Below are calculated values for 7 crystals that contain platinum. The table gives the Debye temperature, elastic constant C44 and density, computed with MEAM in LAMMPS 22 Jul 2025.

| crystal | structure | elastic Debye temperature (K) | C44 (GPa) | density (g/cm³) |
|---|---|---|---|---|
| CoPt7 | Fm-3m | 255.8 | 89.2 | 20.1 |
| CoPt | WC type | 305.7 | 55.0 | 15.5 |
| Cu3Pt2 | R-3m | 277.4 | 48.1 | 14.4 |
| AlPt | P2_13 | 331.1 | 58.0 | 12.7 |
| Cu4Pt | R-3m | 301.7 | 43.1 | 11.7 |
| Co7Pt | Fm-3m | 417.7 | 100.4 | 10.4 |
| V8Pt | I4/mmm | 382.6 | 65.8 | 7.9 |

Crystals with a higher Debye temperature mostly have a lower density. Compare CoPt with Cu3Pt2. The Debye temperature is 305.7 K for CoPt and 277.4 K for Cu3Pt2. The density is 15.5 g/cm³ for CoPt and 14.4 g/cm³ for Cu3Pt2, so it is higher for the crystal with the higher Debye temperature.

The 3 crystals that contain cobalt have a mean density of 15.3 g/cm³. The others have a mean of 11.7 g/cm³. The density is highest for CoPt7 (20.1 g/cm³) and lowest for V8Pt (7.9 g/cm³).